**Results for crystals that contain indium: longitudinal speed of sound, entropy at 298 K, heat capacity at 300 K and shear modulus**

This table holds calculated longitudinal speed of sound, entropy at 298 K, heat capacity at 300 K and shear modulus for 14 crystals that contain indium, obtained with PET-OMAD-S in UPET.

```
crystal            longitudinal speed of sound (km/s)  entropy at 298 K (J/(K·mol of atoms))  isobaric heat capacity at 300 K (J/(K·mol of atoms))  shear modulus (GPa)
Ga2InN3 (P3m1)                                    6.3                                   19.2                                                  18.7                 74.8
GaIn3N4 (Cm)                                      5.6                                   21.9                                                  19.4                 58.1
Al3InP4 (I-42m)                                   6.5                                   24.6                                                  21.3                 37.9
Sc6In2CN (Fm-3m)                                  6.6                                   25.8                                                  21.9                 82.8
AlInP2 (R3m)                                      5.7                                   26.9                                                  21.8                 34.0
AlInP2 (P-4m2)                                    5.6                                   27.2                                                  21.8                 33.8
In4AsP3 (R3m)                                     4.5                                   33.6                                                  23.0                 29.9
In4AsP3 (P-4m2)                                   4.5                                   33.9                                                  23.0                 29.8
In2CdS4 (I-4)                                     3.4                                   34.5                                                  23.0                 16.7
Y3InC (Pm-3m)                                     5.3                                   34.7                                                  23.1                 62.0
ScAlIn2 (P4/mmm)                                  4.3                                   35.9                                                  24.4                 35.4
AlIn3As4 (P-43m)                                  4.2                                   36.8                                                  23.5                 26.7
LuInCu2 (Heusler)                                 3.8                                   42.5                                                  25.2                 36.7
GaIn2Sb3 (I-4m2)                                  3.6                                   42.8                                                  24.2                 22.1
```

On the whole, the longitudinal speed of sound fell as the entropy at 298 K rose, though not in every case. AlIn3As4 and In2CdS4 went against this. AlIn3As4 had the higher entropy at 298 K, 36.8 J/(K·mol of atoms) against 34.5 J/(K·mol of atoms), but its longitudinal speed of sound, 4.2 km/s, was higher than the 3.4 km/s of In2CdS4. Sc6In2CN had the highest longitudinal speed of sound, 6.6 km/s, and In2CdS4 the lowest, 3.4 km/s.